We computed the densities of states near the Fermi level of 7 crystals of space group I4mm that contain silicon at the optB88-vdW level in CP2K 2026.2, and the table gathers the values. The crystal structures had been relaxed with r2SCAN before these calculations. The mean atomic mass needs no calculation beyond the formula of each crystal.

```
crystal     DOS within 0.2 eV of the Fermi level (states/eV per atom)  mean atomic mass (u)
Pd3W2MoSi3                                                      0.864                    96
Ti3W2MoSi3                                                      0.825                    77
V3W2MoSi3                                                       0.687                    78
W2MoSi3C3                                                       0.392                    65
LaRhSi3                                                         0.339                    65
W2MoSi3Ge3                                                      0.177                    85
WSiGe                                                           0.163                    95
```

The density of states near the Fermi level ranges from 0.163 states/eV per atom for WSiGe to 0.864 states/eV per atom for Pd3W2MoSi3. We find no clear relation between the mean atomic mass and the density of states near the Fermi level in this table. With a nearly equal mean atomic mass (96 u versus 95 u), Pd3W2MoSi3 and WSiGe still have a markedly different density of states near the Fermi level, 0.864 states/eV per atom versus 0.163 states/eV per atom.